The following table gives the band gaps for 11 crystals that contain aluminium. The values are results of mBJ calculations run in VASP. Structural relaxation had been performed separately, with PBEsol, before the values reported here were computed. No calculation is involved in the mean atomic mass, which is fixed by the chemical formula.

\begin{tabular}{lrrr}
\hline
crystal & structure & band gap (eV) & mean atomic mass (u) \\
\hline
AlFe2BiO6 & R3 & 1.897 & 44 \\
AlInS3 & R-3c & 2.364 & 48 \\
Al2GaAsP2 & P3m1 & 1.911 & 43 \\
Al2AsP & Pmn2\_1 & 2.302 & 40 \\
Al2GaInO6 & P-3m1 & 4.683 & 33 \\
AlGa4As5 & I-4 & 1.809 & 68 \\
ScAl3O6 & Pm & 5.406 & 22 \\
AlGaIn2P4 & Cm & 2.095 & 56 \\
Al3GaIn2N6 & Cm & 2.560 & 39 \\
Al10GaInN12 & C2/m & 4.645 & 26 \\
Al2GaN3 & Immm & 4.034 & 28 \\
\hline
\end{tabular}

Of all crystals listed, ScAl3O6 shows the largest band gap (5.406 eV). At the other end of the range stands AlGa4As5, with 1.809 eV. The mean atomic mass and the band gap show a broad tendency to run in opposite directions. Crystals with a higher mean atomic mass mostly have a smaller band gap. A counterexample is provided by AlInS3 and Al2GaAsP2. The former has the higher mean atomic mass, 48 u as opposed to 43 u, but the larger band gap, 2.364 eV as opposed to 1.911 eV. Taken as a group, the 3 crystals that contain arsenic have a mean band gap of 2.007 eV, against 3.460 eV for the rest of the table.